Calculated shear modulus and longitudinal speed of sound of crystals of three elements

For 13 crystals of three elements, the shear modulus and longitudinal speed of sound given below were calculated with PBEsol in the unnamed code.

| crystal | structure | shear modulus (GPa) | longitudinal speed of sound (km/s) |
|---|---|---|---|
| CrSbO3 | R3c | 59.6 | 5.34 |
| PdIrGe2 | P2_1/c | 69.5 | 4.72 |
| Ga3InN4 | I4/mmm | 130.3 | 7.08 |
| YSc2N3 | P2_1/m | 144.9 | 8.78 |
| Ca2ZnO3 | P-3m1 | 46.0 | 6.63 |
| AlInS2 | C2/c | 11.1 | 3.23 |
| TaNbMo2 | Cmm2 | 84.9 | 5.42 |
| Hf2TiO6 | C222 | 8.9 | 4.62 |
| ZrMoN2 | P-3m1 | 192.6 | 8.25 |
| Ti3AlN4 | P3m1 | 58.6 | 8.31 |
| YSc4N5 | R-3m | 152.6 | 9.20 |
| Ta3VC2 | P3m1 | 139.4 | 5.80 |
| NbAl5Ir2 | I4/mmm | 104.2 | 5.96 |

Ordered by longitudinal speed of sound, the crystals fall roughly into the same order of shear modulus. The trend does not hold for Ti3AlN4 relative to Ta3VC2. The longitudinal speed of sound is higher for Ti3AlN4 (8.31 km/s) than for Ta3VC2 (5.80 km/s), while the shear modulus is lower for Ti3AlN4 (58.6 GPa) than for Ta3VC2 (139.4 GPa). At the top of the shear modulus scale stands ZrMoN2 with 192.6 GPa, at the bottom Hf2TiO6 with 8.9 GPa.